# Crystals of space group Cm: formation energy, mean nearest-neighbour distance and effective hole mass

The table lists the formation energy, mean nearest-neighbour distance and effective hole mass of 17 crystals of space group Cm, calculated with PBE+D3(BJ) in GPAW. The mean atomic mass is not a calculated result. It follows from the formula.

```
crystal      formation energy (eV/atom)  mean nearest-neighbour distance (Å)  hole mass (mₑ)  mean atomic mass (u)
W3MoTe4Se4                       -0.339                               2.5952           1.272                   123
Al2Ga3As3P2                      -0.386                               2.3946           0.199                    55
Al2Ga3As2P3                      -0.407                               2.3818           0.224                    51
Ga5InSe6                         -0.546                               2.4860           0.189                    78
W4Se7S                           -0.611                               2.5016           0.811                   110
Si2SeS3                          -0.641                               2.1713           1.531                    39
W2Se3S                           -0.660                               2.4700           0.783                   106
Ga6SeS5                          -0.697                               2.3689           0.349                    55
Al3Se2S                          -0.739                               2.3851           0.491                    45
W3TeS5                           -0.803                               2.4406           0.775                    93
Mo4Se5S3                         -0.808                               2.4510           0.841                    73
HfPtSe3S                         -0.856                               2.5131           0.528                   107
W2MoSe2S4                        -0.861                               2.4292           0.715                    83
W3MoSe2S6                        -0.880                               2.4239           0.691                    83
WMoS4                            -0.994                               2.4018           0.670                    68
Hf2Se3S                          -1.426                               2.6031           0.315                   104
ZrHfSe2S2                        -1.520                               2.5838           0.298                    82
```

Crystals with a higher mean atomic mass mostly have a larger mean nearest-neighbour distance as well. The tendency does not hold for W2Se3S and ZrHfSe2S2. Although W2Se3S has the higher mean atomic mass of the two (106 u, 82 u), its mean nearest-neighbour distance of 2.4700 Å is smaller than the 2.5838 Å of ZrHfSe2S2. Likewise, W4Se7S and Hf2Se3S do not follow the pattern. W4Se7S has the higher mean atomic mass, 110 u against 104 u. Its mean nearest-neighbour distance, however, is smaller than the one obtained for Hf2Se3S: 2.5016 Å compared with 2.6031 Å. The largest mean nearest-neighbour distance belongs to Hf2Se3S (2.6031 Å) and the smallest to Si2SeS3 (2.1713 Å).